We calculated the density, volume per atom and band gap of 13 crystals of space group Fm-3m with PBEsol, using Quantum ESPRESSO, and collect the values below. It remains open from these calculations whether all of the crystals can be made, since some exist only on paper.

| crystal | density (g/cm³) | volume per atom (Å³) | band gap (eV) |
|---|---|---|---|
| CsLiTa2O6 | 7.7 | 12.97 | 2.096 |
| VCr3 | 7.5 | 11.50 | 0.000 |
| ZrTiSn2O6 | 6.1 | 12.90 | 1.705 |
| LaNi2PbS6 | 6.0 | 18.13 | 0.000 |
| Sr2CaWO6 | 5.9 | 13.88 | 2.842 |
| Ca2TiReO6 | 5.9 | 11.53 | 0.000 |
| ScPb2PS6 | 5.5 | 20.44 | 0.000 |
| ZrGa12 | 5.4 | 21.94 | 0.000 |
| Rb2SnI6 | 4.6 | 41.76 | 0.000 |
| Cs2ScTlCl6 | 3.7 | 32.60 | 3.292 |
| Cs2MnH6 | 3.2 | 19.09 | 2.344 |
| K3SbBr6 | 3.1 | 39.01 | 2.792 |
| Cs3ScCl6 | 3.0 | 36.02 | 4.152 |

In most pairs of crystals, the one with the larger volume per atom has the lower density. An exception appears between CsLiTa2O6 (volume per atom 12.97 Å³, density 7.7 g/cm³) and Ca2TiReO6 (volume per atom 11.53 Å³, density 5.9 g/cm³). The volume per atom is larger for CsLiTa2O6, but its density is higher. The atoms of CsLiTa2O6 take up more room than those of Ca2TiReO6, yet CsLiTa2O6 has the higher density. This follows from its higher mean atomic mass, 59.77 u compared with 41.02 u. No crystal in the table exceeds the density of CsLiTa2O6, and none falls below that of Cs3ScCl6. Crystals that contain oxygen (4 in the table) reach a mean density of 6.4 g/cm³, compared with 4.7 g/cm³ for the rest.